Silicon vacancies: outward shift of the neighbours, defect formation energy and maximum shift of a host atom

The table below lists the outward shift of the neighbours, defect formation energy and maximum shift of a host atom of 14 silicon vacancies, all calculated with PBE in the unnamed plane-wave code.

```
crystal     crystal structure                                                            defect  mean outward shift of neighbours (Å)  defect formation energy (eV)  max. shift of a host atom (Å)
ZrHfSi2O8               I-4m2                        Si vacancy (site 1 of 2), cell of 35 atoms                                  0.08                         14.77                           0.11
Si5Sn3                    R3m                        Si vacancy (site 5 of 5), cell of 31 atoms                                 -0.19                          1.29                           0.36
HfPdSi                   Pnma                                      Si vacancy, cell of 23 atoms                                 -0.05                          3.20                           0.13
ZrTiSi4                  F222        Si vacancy (next to 9 Si, 2 Ti and 3 Zr), cell of 35 atoms                                 -0.01                          2.35                           0.09
TiReSi                  P-62m                        Si vacancy (6-fold site), cell of 26 atoms                                 -0.09                          4.25                           0.15
ScNbSi2                Pmc2_1        Si vacancy (next to 3 Nb, 4 Sc and 2 Si), cell of 31 atoms                                 -0.03                          2.49                           0.15
SiGe                 wurtzite                                      Si vacancy, cell of 35 atoms                                 -0.17                          2.42                           0.26
Si3Ge2                   Imm2                        Si vacancy (site 3 of 6), cell of 29 atoms                                 -0.14                          3.09                           0.21
W2Si3Ge                  Amm2         Si vacancy (next to 3 Ge, 2 Si and 5 W), cell of 35 atoms                                 -0.03                          1.87                           0.20
Si5GeSn2                   Cm                        Si vacancy (site 3 of 3), cell of 31 atoms                                 -0.25                          1.77                           0.66
SiGe3                      Cm                        Si vacancy (site 3 of 3), cell of 35 atoms                                 -0.20                          2.58                           0.30
Nb3WSi8                  Immm                        Si vacancy (site 3 of 3), cell of 35 atoms                                  0.02                          3.06                           0.09
Ti2IrMoSi4                 Pm  Si vacancy (next to 2 Ir, 1 Mo, 2 Si and 4 Ti), cell of 31 atoms                                 -0.01                          1.05                           0.17
VWMoSi6                  Fmm2    Si vacancy (next to 1 Mo, 5 Si, 3 V and 1 W), cell of 26 atoms                                  0.00                          2.95                           0.09
```

The maximum shift of a host atom and the outward shift of the neighbours tend to move in opposite directions here. Where the maximum shift of a host atom is larger, the outward shift of the neighbours is usually smaller. It doesn't hold for the Si vacancy in Ti2IrMoSi4 and the Si vacancy in HfPdSi. With 0.17 Å against 0.13 Å, the Si vacancy in Ti2IrMoSi4 has the larger maximum shift of a host atom of the two, yet its outward shift of the neighbours (-0.01 Å) is larger than that of the Si vacancy in HfPdSi (-0.05 Å). Likewise for the Si vacancy in W2Si3Ge and the Si vacancy in TiReSi, the maximum shift of a host atom is larger for the Si vacancy in W2Si3Ge (0.20 Å, compared with 0.15 Å for the Si vacancy in TiReSi), and still the outward shift of the neighbours of the Si vacancy in W2Si3Ge is larger (-0.03 Å, compared with -0.09 Å). At the top end for outward shift of the neighbours is the Si vacancy in ZrHfSi2O8 with 0.08 Å. At the bottom is the Si vacancy in Si5GeSn2 with -0.25 Å. For the 5 crystals that contain germanium, the mean outward shift of the neighbours is -0.16 Å. For all the others it is -0.03 Å.